Calculations with B3LYP in VASP gave the minimum direct gaps of 15 crystals of four elements. These values are collected in the table. The crystal structures were relaxed beforehand with r2SCAN. The mean atomic mass was worked out from the formula. The calculations did not produce it.

| crystal | structure | minimum direct gap (eV) | mean atomic mass (u) |
|---|---|---|---|
| Ga5SbAsP3 | R3m | 0.825 | 64 |
| ZnInSbTe | R3m | 1.107 | 107 |
| Ga2CuAuSe4 | I-4 | 1.134 | 89 |
| Zn2SiGeSb4 | Pc | 1.189 | 90 |
| HgPb5Te3S3 | P3m1 | 1.522 | 143 |
| CuAgSb2Se4 | Pmn2_1 | 1.627 | 91 |
| LiGa2CuSe4 | I-4 | 2.413 | 66 |
| Ga2InBN4 | P3m1 | 2.484 | 40 |
| Ba2ScTaO6 | Pmm2 | 3.151 | 60 |
| ZrTiPb2O6 | R3m | 4.330 | 65 |
| CaTiMoO6 | P312 | 4.475 | 31 |
| Zr2HfTiO8 | P2 | 4.780 | 45 |
| Y2VPO8 | I-4m2 | 4.869 | 32 |
| Lu2TaNbO8 | C2 | 5.672 | 63 |
| LuAl2GaO6 | R3 | 6.315 | 39 |

The minimum direct gap is largest for LuAl2GaO6 and smallest for Ga5SbAsP3. The values are 6.315 eV and 0.825 eV. Crystals with a larger minimum direct gap mostly have a lower mean atomic mass. CuAgSb2Se4 is an exception. Its minimum direct gap is larger than that of Ga5SbAsP3, 1.627 eV against 0.825 eV. Yet its mean atomic mass is higher, 91 u against 64 u. 7 crystals in the table contain oxygen. Their mean minimum direct gap is 4.799 eV. The others average 1.538 eV.